Data brief: formation energy, density of states near the Fermi level, mean nearest-neighbour distance and density of crystals of space group Imm2

Below are formation energy, density of states near the Fermi level, mean nearest-neighbour distance and density of 9 crystals of space group Imm2. None of the values is measured. They were computed in VASP with PBEsol.

| crystal | formation energy (eV/atom) | DOS within 0.2 eV of the Fermi level (states/eV per atom) | mean nearest-neighbour distance (Å) | density (g/cm³) |
|---|---|---|---|---|
| Ta2AsP | -0.801 | 0.1 | 2.537 | 11.94 |
| Al3Ga2AsN4 | -0.744 | 0.1 | 1.980 | 4.58 |
| NiPdIrSi6 | -0.461 | 0.2 | 2.367 | 6.64 |
| NiPdRuSi6 | -0.413 | 0.2 | 2.363 | 5.55 |
| ScTaV2Re2 | -0.283 | 0.5 | 2.690 | 12.32 |
| TaWC2 | -0.237 | 0.6 | 2.193 | 14.94 |
| In2Sb2Te4SeS | -0.135 | 0.4 | 2.926 | 6.55 |
| InAu2Sb3 | 0.003 | 0.5 | 2.688 | 8.85 |
| PtRu3 | 0.053 | 1.1 | 2.642 | 15.07 |

The trend is positive. A higher formation energy usually comes with a higher density of states near the Fermi level. Compare In2Sb2Te4SeS with ScTaV2Re2. The formation energy of In2Sb2Te4SeS is higher, at -0.135 eV/atom against -0.283 eV/atom. The density of states near the Fermi level of In2Sb2Te4SeS is lower, at 0.4 states/eV per atom against 0.5 states/eV per atom. This breaks the trend.